### Data on silicon vacancies in crystals that contain germanium: outward shift of the neighbours, maximum shift of a host atom and defect formation energy

The outward shift of the neighbours, maximum shift of a host atom and defect formation energy of the 14 silicon vacancies in crystals that contain germanium in the following table are calculated values, obtained with PET-OMat-S as implemented in UPET.

| crystal | crystal structure | defect | mean outward shift of neighbours (Å) | max. shift of a host atom (Å) | defect formation energy (eV) |
|---|---|---|---|---|---|
| Si3Ge2C | Cm | Si vacancy (site 3 of 6), cell of 35 atoms | −0.358 | 0.4 | 1.3 |
| Si2GeSn | P3m1 | Si vacancy (next to 1 Si and 3 Sn), cell of 35 atoms | −0.331 | 0.4 | 1.5 |
| MoSiGe | I4mm | Si vacancy, cell of 26 atoms | 0.009 | 0.2 | 1.8 |
| Ni4SiGe3 | Pm | Si vacancy, cell of 31 atoms | 0.089 | 0.2 | 1.9 |
| Si2Ge3Sn | P3m1 | Si vacancy (site 2 of 2), cell of 23 atoms | −0.195 | 0.4 | 2.1 |
| Cd2SiGeAs4 | I-4 | Si vacancy, cell of 31 atoms | −0.568 | 0.6 | 2.4 |
| Si3Ge5 | R3m | Si vacancy (site 2 of 3), cell of 31 atoms | −0.127 | 0.4 | 2.4 |
| SiGe | Cm | Si vacancy (site 4 of 5), cell of 29 atoms | −0.247 | 0.4 | 2.6 |
| Si5Ge2 | Cm | Si vacancy (site 4 of 10), cell of 27 atoms | −0.222 | 0.3 | 2.7 |
| Si3Ge7 | Imm2 | Si vacancy (next to 2 Ge and 2 Si), cell of 29 atoms | −0.343 | 0.5 | 2.8 |
| Si5Ge4Sn3 | P3m1 | Si vacancy (site 4 of 5), cell of 35 atoms | −0.038 | 0.3 | 2.9 |
| Si3Ge2 | R3m | Si vacancy (site 3 of 6), cell of 29 atoms | −0.557 | 1.9 | 3.5 |
| HfSi3Ge2N8 | C2 | Si vacancy (site 1 of 2), cell of 27 atoms | −0.450 | 1.8 | 6.0 |
| Si5GeN8 | R-3m | Si vacancy (6-fold site), cell of 27 atoms | 0.155 | 0.3 | 8.5 |

The outward shift of the neighbours is largest for the Si vacancy in Si5GeN8, at 0.155 Å, and smallest for the Si vacancy in Cd2SiGeAs4, at −0.568 Å. There is a general tendency for the maximum shift of a host atom to be smaller in crystals whose outward shift of the neighbours is larger. The tendency does not hold for every pair. The Si vacancy in Si3Ge5 has the larger outward shift of the neighbours (−0.127 Å against −0.222 Å for the Si vacancy in Si5Ge2), yet its maximum shift of a host atom of 0.4 Å is larger than that of the Si vacancy in Si5Ge2, at 0.3 Å. The Si vacancy in Cd2SiGeAs4 and the Si vacancy in Si3Ge2 have nearly the same outward shift of the neighbours, −0.568 Å and −0.557 Å, but clearly different values of the maximum shift of a host atom, 0.6 Å and 1.9 Å.

All defects considered here are neutral, with energies given for atoms exchanged with the pure elements.